**Crystals that contain lanthanum: mean nearest-neighbour distance, elastic constant C12, elastic constant C44 and Debye temperature**

This section reports mean nearest-neighbour distance, elastic constant C12, elastic constant C44 and Debye temperature of 8 crystals that contain lanthanum, computed with MACE-MPA-0 in MACE 0.3.16.

| crystal | mean nearest-neighbour distance (Å) | C12 (GPa) | C44 (GPa) | elastic Debye temperature (K) |
|---|---|---|---|---|
| La3Al2CoO9 (P4/mmm) | 2.07 | 122 | 112 | 572.6 |
| LaYAl2O6 (R3) | 2.02 | 105 | 41 | 515.2 |
| LaNi3B2 (P6/mmm) | 2.30 | 86 | 76 | 478.9 |
| LaN (rock salt) | 2.65 | 89 | 69 | 376.7 |
| LaLuO3 (P6_3/mmc) | 2.23 | 110 | 58 | 354.7 |
| LaScRu2O6 (R3) | 2.10 | 159 | 47 | 327.7 |
| LaRuBi2O6 (R3) | 2.17 | 100 | 32 | 196.3 |
| La3Sn (Cu3Au type) | 3.57 | 30 | 33 | 191.3 |

At the upper end of the Debye temperature range is La3Al2CoO9 with 572.6 K. At the lower end is La3Sn with 191.3 K. Crystals with a higher elastic constant C44 tend to have a higher Debye temperature as well, though not in every case. The tendency does not hold for LaN compared with LaYAl2O6. With a higher elastic constant C44 (69 GPa, against 41 GPa for LaYAl2O6), LaN has a lower Debye temperature, 376.7 K against 515.2 K.